# Results for films that contain lithium: mean nearest-neighbour distance, electron affinity, minimum direct gap and ionisation energy

Calculations with PBE in GPAW 26.7.0 yield the mean nearest-neighbour distance, electron affinity, minimum direct gap and ionisation energy of the 12 films that contain lithium in the table.

| crystal | crystal structure | film | mean nearest-neighbour distance (Å) | electron affinity (eV) | minimum direct gap (eV) | ionisation energy (eV) |
|---|---|---|---|---|---|---|
| LiCl(11-20) | wurtzite | 13.7 Å | 2.3502 | 1.71 | 5.9 | 7.6 |
| Li2BrCl(110) | P4/mmm | 5.3 Å | 2.5125 | 1.67 | 5.4 | 7.0 |
| LiI(10-10) | wurtzite | 4.0 Å | 2.6894 | 1.85 | 4.8 | 6.6 |
| LiGaSe2(11-20) | R3m | 4.1 Å | 2.3681 | 3.68 | 2.6 | 6.3 |
| CsLiBr2(100) | P4/nmm | 10.5 Å | 2.7957 | 1.76 | 4.2 | 6.0 |
| Li3PS4(100) | I-42m | 5.6 Å | 2.1581 | 3.04 | 2.7 | 5.7 |
| LiAg3Br4(010) | C2/m | 10.2 Å | 2.6551 | 4.19 | 1.3 | 5.5 |
| Li3PSe4(100) | I-42m | 11.9 Å | 2.3317 | 3.89 | 1.5 | 5.3 |
| Li2ScBiS4(010) | C2/m | 5.7 Å | 2.4717 | 4.26 | 0.8 | 5.0 |
| Li3As(11-20) | P6/mmm | 6.8 Å | 2.4255 | 3.28 | 1.0 | 3.9 |
| Li2CdSiGe2(11-20) | R3m | 4.3 Å | 2.5430 | 3.45 | 0.5 | 3.9 |
| Li3Sb(110) | Fm-3m | 18.5 Å | 2.7620 | 3.00 | 0.9 | 3.9 |

At the extremes of mean nearest-neighbour distance stand CsLiBr2(100) with 2.7957 Å and Li3PS4(100) with 2.1581 Å. In this table, the mean nearest-neighbour distance and the electron affinity show no clear connection.